## Crystals of space group P4/mmm: volume per atom, formation energy, elastic constant C44 and density

We tabulate the volume per atom, formation energy, elastic constant C44 and density for 8 crystals of space group P4/mmm. Every entry was calculated. The method is PBEsol, and the program is CP2K.

| crystal | volume per atom (Å³) | formation energy (eV/atom) | C44 (GPa) | density (g/cm³) |
|---|---|---|---|---|
| Al2CoRu | 12.43 | -0.56 | 133.57 | 7.15 |
| BaTaAsO2 | 17.85 | -1.89 | 49.13 | 7.91 |
| BaTaPO2 | 17.00 | -2.04 | 58.94 | 7.45 |
| ScAlAs2 | 19.66 | -0.75 | 25.83 | 4.68 |
| BaTaNO2 | 13.68 | -2.52 | 131.24 | 8.85 |
| TiAlPt2 | 14.60 | -1.00 | 119.65 | 13.22 |
| ScAlP2 | 17.49 | -0.90 | 36.88 | 3.18 |
| KLaHf2O6 | 13.49 | -3.42 | 81.53 | 7.77 |

Crystals with a larger volume per atom mostly have a lower elastic constant C44. This is a tendency, not a strict rule. An exception: BaTaAsO2 has a volume per atom of 17.85 Å³, above the 17.49 Å³ of ScAlP2. Its elastic constant C44, 49.13 GPa, is higher than the 36.88 GPa of ScAlP2. Al2CoRu has the highest elastic constant C44 in the table, at 133.57 GPa. ScAlAs2 has the lowest, at 25.83 GPa. In the series BaTaNO2 131.24 GPa, BaTaPO2 58.94 GPa, BaTaAsO2 49.13 GPa, one element moves down its group. The elastic constant C44 decreases every time.